**Table: densities of states near the Fermi level of crystals of four elements**

Listed below are the densities of states near the Fermi level of 10 crystals of four elements, as calculated with LDA in Quantum ESPRESSO. All calculations start from structures relaxed beforehand with PBE+D3(BJ). The mean atomic mass in the table is not a calculated result. It follows directly from the formula.

| crystal | DOS within 0.2 eV of the Fermi level (states/eV per atom) | mean atomic mass (u) |
|---|---|---|
| Al2B2PN3 (P3m1) | 0.07 | 18.57 |
| Sr2CuI2O2 (I4/mmm) | 0.16 | 74.94 |
| GaCuTeSe (P-6m2) | 0.22 | 84.96 |
| TaSn2Se3S3 (P3m1) | 0.25 | 83.50 |
| ZnSiPbS4 (R3m) | 0.25 | 61.27 |
| VSn2Se5S (Cm) | 0.32 | 79.48 |
| ZnGePbS4 (R3m) | 0.36 | 67.64 |
| ReMoTe2S2 (P3m1) | 0.43 | 100.25 |
| ReWSe2S2 (P3m1) | 0.48 | 98.69 |
| TaReSe2S2 (P-6m2) | 0.76 | 98.20 |

The highest density of states near the Fermi level in the table belongs to TaReSe2S2, with 0.76 states/eV per atom, and the lowest to Al2B2PN3, with 0.07 states/eV per atom. Crystals with a higher mean atomic mass mostly have a higher density of states near the Fermi level as well. GaCuTeSe and ZnGePbS4 go against this tendency. With a mean atomic mass of 84.96 u, GaCuTeSe is above ZnGePbS4 (67.64 u), while the density of states near the Fermi level of GaCuTeSe, 0.22 states/eV per atom, is lower than that of ZnGePbS4, 0.36 states/eV per atom.